Results for crystals of space group Fm-3m, lattice parameter a and minimum direct gap

Here are calculated values for 8 crystals of space group Fm-3m, covering lattice parameter a and minimum direct gap, obtained with PBE+U using SIESTA.

```json
[
  {"crystal": "Cs2NaBiF6", "a (Å)": 9.25, "minimum direct gap (eV)": 5.15},
  {"crystal": "HfTiPb2O6", "a (Å)": 8.16, "minimum direct gap (eV)": 2.53},
  {"crystal": "ZrZnF6", "a (Å)": 8.11, "minimum direct gap (eV)": 6.49},
  {"crystal": "K2TaSbO6", "a (Å)": 8.08, "minimum direct gap (eV)": 1.75},
  {"crystal": "K2TaNbO6", "a (Å)": 8.05, "minimum direct gap (eV)": 1.67},
  {"crystal": "BaTi2SnO6", "a (Å)": 8.03, "minimum direct gap (eV)": 2.11},
  {"crystal": "Ti2SnPbO6", "a (Å)": 7.97, "minimum direct gap (eV)": 1.84},
  {"crystal": "K2TaVO6", "a (Å)": 7.86, "minimum direct gap (eV)": 0.76}
]
```

- Cs2NaBiF6 has the largest lattice parameter a in the table at 9.25 Å, while K2TaVO6 has the smallest at 7.86 Å.
- On the whole, a larger lattice parameter a goes along with a larger minimum direct gap in this set.
- The trend breaks for K2TaSbO6 relative to BaTi2SnO6, where a larger lattice parameter a (8.08 Å rather than 8.03 Å) comes with a minimum direct gap that is smaller, namely 1.75 eV rather than 2.11 eV.
- A further case that does not fit is K2TaNbO6 compared with Ti2SnPbO6: even with the larger lattice parameter a of the two, 8.05 Å against 7.97 Å, K2TaNbO6 shows a smaller minimum direct gap of 1.67 eV, while Ti2SnPbO6 sits at 1.84 eV.